For 14 films that contain gallium, the mean nearest-neighbour distance, ionisation energy and surface energy given below were calculated with r2SCAN in VASP.

```
crystal,crystal structure,film,mean nearest-neighbour distance (Å),ionisation energy (eV),surface energy (J/m²)
GaAlN2(010),Cm,6.3 Å,1.838,6.1,2.22
ScGaN2(11-20),P3m1,8.4 Å,1.949,4.5,1.48
Ga2AsN(100),Pmn2_1,7.1 Å,2.037,5.5,0.65
GaN(110),rock salt,10.5 Å,2.042,4.9,2.10
Al2GaAs2P(010),Imm2,17.8 Å,2.392,5.5,0.89
AlGa2As3(010),Cmc2_1,3.5 Å,2.395,5.7,0.54
Ga2SbP(11-20),P3m1,8.1 Å,2.405,5.2,0.45
AlGa4As5(100),Imm2,8.1 Å,2.433,5.3,0.75
GaAlAs2(11-20),R3m,10.0 Å,2.437,5.4,0.79
Ga3Sb2P(100),Imm2,8.3 Å,2.444,5.0,0.59
GaInAs2(100),Pmn2_1,16.5 Å,2.489,5.1,0.50
AlGa2Sb3(100),I-4m2,4.4 Å,2.609,5.2,0.48
GaSb(110),zinc blende,13.0 Å,2.645,4.7,0.57
Ga3In2Sb5(100),Imm2,8.9 Å,2.685,4.8,0.49
```

Crystals with a larger mean nearest-neighbour distance tend to have a lower surface energy. GaSb(110) is an exception: its mean nearest-neighbour distance is larger than that of Ga2SbP(11-20) (2.645 Å against 2.405 Å), yet its surface energy is higher (0.57 J/m² against 0.45 J/m²).

The lowest surface energy, 0.45 J/m², belongs to Ga2SbP(11-20), and the highest, 2.22 J/m², to GaAlN2(010). With a mean nearest-neighbour distance of 2.037 Å, Ga2AsN(100) nearly matches GaN(110) at 2.042 Å, yet the surface energy differs markedly, 0.65 J/m² against 2.10 J/m².